For 11 crystals of space group C2/m, the table gives band gaps. The values come from r2SCAN+rVV10 calculations run in VASP. The crystal structures were relaxed beforehand with rev-vdW-DF2. Only the mean atomic mass is not calculated. It is fixed by the formula.

```
crystal    band gap (eV)  mean atomic mass (u)
SnPbI4              2.24                138.92
Sb4Te5Se            0.00                120.40
SnPTe3              0.00                106.50
MnI2                2.19                102.91
MnBr2               2.76                 71.58
GeSn3O4             0.33                 61.59
Mn2As2CO2           0.00                 43.39
MnCl2               3.03                 41.95
B2SbN               0.00                 39.35
CoPS3               0.00                 37.22
B2PN                0.66                 16.65
```

Sorting the table by band gap leaves the mean atomic mass without any clear pattern. The band gap decreases step by step along MnCl2 3.03 eV, MnBr2 2.76 eV, MnI2 2.19 eV, in which a single element moves down its group. The 4 crystals that contain manganese have a mean band gap of 1.99 eV, the others one of 0.46 eV.